## Table of volume per atom and formation energy for crystals that contain sulfur

Calculations with PBEsol, performed in VASP 6.6.1, yield the volume per atom and formation energy of the 16 crystals that contain sulfur listed below. The column of mean atomic masses does not derive from the calculations. It follows from the composition given by the formula. The calculations do not show which of these crystals can actually be prepared. Some have been described only theoretically.

| crystal | volume per atom (Å³) | mean atomic mass (u) | formation energy (eV/atom) |
|---|---|---|---|
| Zn3CdS4 (Pm) | 20.57 | 54.6 | -0.748 |
| Cd2Hg2TeSeS2 (Amm2) | 28.20 | 112.1 | -0.330 |
| NbV2MoS6 (R3) | 16.00 | 48.3 | -0.939 |
| Y4Se3S (Pm-3m) | 22.38 | 78.1 | -1.912 |
| BeHgS2 (P-4m2) | 19.12 | 68.4 | -0.556 |
| Hg6SeS5 (P-4m2) | 26.09 | 120.2 | -0.176 |
| SrAlS2F (P4/mmm) | 17.46 | 39.5 | -2.095 |
| Cs2CoS2 (Ibam) | 29.70 | 77.8 | -0.786 |
| Mg5ZnHg2Se4S4 (Imm2) | 24.48 | 64.5 | -0.940 |
| Mg2Zn2SeS3 (Amm2) | 21.65 | 44.3 | -1.047 |
| Hg5Se4S (R3m) | 28.30 | 135.1 | -0.190 |
| Sn2SeS3 (R-3m) | 23.95 | 68.8 | -0.424 |
| Mg2ZnCdSO3 (Pm) | 14.83 | 38.3 | -1.718 |
| ScInS2 (R3m) | 21.60 | 56.0 | -1.330 |
| CdAu2SiS4 (I-42m) | 21.32 | 82.8 | -0.305 |
| Be2HgS3 (P3m1) | 17.42 | 52.5 | -0.661 |

A higher formation energy goes, as a rule, with a higher mean atomic mass. The tendency does not hold for Be2HgS3 and Y4Se3S. With a formation energy of -0.661 eV/atom, Be2HgS3 exceeds Y4Se3S (-1.912 eV/atom), but the mean atomic mass of Be2HgS3, 52.5 u, is lower than that of Y4Se3S, 78.1 u. The highest formation energy in the table belongs to Hg6SeS5, with -0.176 eV/atom, and the lowest to SrAlS2F, with -2.095 eV/atom. The mean formation energy is -0.476 eV/atom over the 6 crystals that contain mercury and -1.130 eV/atom over the remaining ones.